## Surface energy and work function of films with (110) faces

This table covers 7 films with (110) faces. For each one it gives the surface energy and work function. We calculated these with PBEsol, using VASP.

| crystal | crystal structure | film | surface energy (J/m²) | work function (eV) |
|---|---|---|---|---|
| GaBi(110) | zinc blende | 13.4 Å | 0.4 | 4.1 |
| Zn2NiPt(110) | Pmmm | 8.6 Å | 1.6 | 5.0 |
| AlIn4N5(110) | C2/m | 6.1 Å | 1.8 | 4.8 |
| NbFeSb(110) | half-Heusler | 4.2 Å | 2.1 | 4.3 |
| ZrRu(110) | CsCl type | 4.6 Å | 2.1 | 4.1 |
| Al2CoRu(110) | P4/mmm | 10.3 Å | 2.5 | 4.9 |
| TaC(110) | rock salt | 6.3 Å | 3.6 | 4.3 |

Looking at the surface energy and the work function together, we find no clear relation between them.